### Table of band gaps for crystals of space group R3m that contain germanium

For 7 crystals of space group R3m that contain germanium, the band gaps were calculated with PBE, using ABINIT 10.8.3, and are collected in the table below. Unlike the other columns, the mean atomic mass comes from the formula alone and was not calculated.

| crystal | mean atomic mass (u) | band gap (eV) |
|---|---|---|
| GeSnC2 | 53.8 | 0.000 |
| Si3Ge4Sn | 61.7 | 0.000 |
| Si2GeSn | 61.9 | 0.000 |
| GeSiC2 | 31.2 | 0.393 |
| Si2Ge3 | 54.8 | 0.436 |
| Si9Ge | 32.5 | 0.557 |
| GeC4 | 24.1 | 0.769 |

As a tendency, a larger band gap goes with a lower mean atomic mass. A few crystals may depart from it. The trend does not hold for Si2Ge3 and GeSnC2. Although Si2Ge3 has the larger band gap, 0.436 eV compared with 0.000 eV, its mean atomic mass of 54.8 u is higher than that of GeSnC2, 53.8 u. If we take only the 3 crystals that contain tin, the mean band gap is 0.000 eV. The crystals outside this group give a mean of 0.539 eV.